### Calculated ionisation energy and minimum direct gap for films with (11-20) faces that contain sulfur

We ran PBE calculations in VASP for 9 films with (11-20) faces that contain sulfur, and the table gives their ionisation energy and minimum direct gap.

\begin{tabular}{lrrrr}
\hline
crystal & crystal structure & film & ionisation energy (eV) & minimum direct gap (eV) \\
\hline
MgCd2SeS2(11-20) & P3m1 & 8.4 Å & 6.12 & 2.0 \\
ZnHgTeS(11-20) & P3m1 & 4.3 Å & 5.75 & 2.0 \\
ScCuS2(11-20) & P3m1 & 3.8 Å & 5.33 & 1.7 \\
ZnHgS2(11-20) & P3m1 & 6.0 Å & 6.01 & 1.8 \\
CdHgTeS(11-20) & P3m1 & 4.5 Å & 5.61 & 1.8 \\
CdHgS2(11-20) & P3m1 & 8.4 Å & 5.93 & 1.3 \\
CaBe2CS(11-20) & P3m1 & 3.4 Å & 2.85 & 1.1 \\
Y4CdAs4S(11-20) & R3m & 9.0 Å & 4.46 & 1.2 \\
Cd2Hg2SeS3(11-20) & P3m1 & 10.7 Å & 5.60 & 1.2 \\
\hline
\end{tabular}

With an ionisation energy of 5.61 eV for CdHgTeS(11-20) and 5.60 eV for Cd2Hg2SeS3(11-20), the two are close in ionisation energy. Their minimum direct gaps, 1.8 eV and 1.2 eV, are clearly apart. In most pairs, the crystal with the higher ionisation energy also has the larger minimum direct gap. Compare ZnHgS2(11-20) with ZnHgTeS(11-20). With 6.01 eV, ZnHgS2(11-20) has a higher ionisation energy than ZnHgTeS(11-20) (5.75 eV), and still its minimum direct gap of 1.8 eV is smaller than that of ZnHgTeS(11-20), which is 2.0 eV.